# Table of band gaps for crystals of space group P6_3/mmc

We consider 10 crystals of space group P6_3/mmc. Their band gaps were calculated with Quantum ESPRESSO at the PBEsol level and are listed below. All structures were first relaxed with PBE, and the calculations were then performed on them. Of the quantities listed, only the mean atomic mass is obtained from the formula rather than from the calculations.

```
crystal,mean atomic mass (u),band gap (eV)
AlN,20,3.2
YAlO3,33,3.5
Cr2AlC,36,0.0
NaNbO2,37,1.3
NaNbS2,45,0.6
Ni2Si,48,0.0
NaNbSe2,68,0.5
InNi2,77,0.0
MoAs,85,0.0
TaZn2,104,0.0
```

Consider the series NaNbO2 1.3 eV, NaNbS2 0.6 eV, NaNbSe2 0.5 eV. Only one element differs from step to step, each time the next one down its group, and the band gap becomes smaller at each step. A tendency can be seen in the table: a higher mean atomic mass mostly comes with a smaller band gap. NaNbSe2 and Cr2AlC form an exception: with mean atomic mass values of 68 u and 36 u, the band gap of NaNbSe2 (0.5 eV) is larger than that of Cr2AlC (0.0 eV). Separating the 3 crystals that contain aluminium from the others gives mean band gaps of 2.2 eV and 0.3 eV, respectively.